# Results for crystals of 5 elements: band gap and effective electron mass

We calculate band gap and effective electron mass for 8 crystals of 5 elements with PBE, running GPAW, and list the results below. We take structures that were relaxed beforehand with LDA, not with the method of these calculations. Unlike the other columns, the mean atomic mass is read off the formula rather than computed.

```
crystal         structure  band gap (eV)  mean atomic mass (u)  electron mass (mₑ)
Zn8Cd2Te5Se4S          Pm           0.60                  86.7                0.10
AgAuHgSiS4            I-4           0.31                  82.7                0.09
Zn8Cd2Te3Se4S3         Pm           0.75                  77.1                0.11
Zn5CdTeSe3S2           Cm           0.86                  72.3                0.12
Zn8Cd2TeSe4S5          Pm           1.07                  67.6                0.13
ZrTiCd2S2O4          I4mm           0.86                  49.2                0.36
ScAl6Ga3In2P12         P1           1.59                  42.4                0.32
Ba2SrCaTi4O12        Imm2           2.07                  39.3                0.62
```

Ba2SrCaTi4O12 has the largest effective electron mass in the table, at 0.62 mₑ, and AgAuHgSiS4 the smallest, at 0.09 mₑ. We see a general tendency for a higher mean atomic mass to go with a smaller effective electron mass. Compare Zn8Cd2Te5Se4S with AgAuHgSiS4: the mean atomic mass of Zn8Cd2Te5Se4S is higher (86.7 u against 82.7 u), and still its effective electron mass is larger, at 0.10 mₑ against 0.09 mₑ. Averaged over the 4 crystals that contain selenium, the effective electron mass is 0.12 mₑ, against 0.35 mₑ for the rest.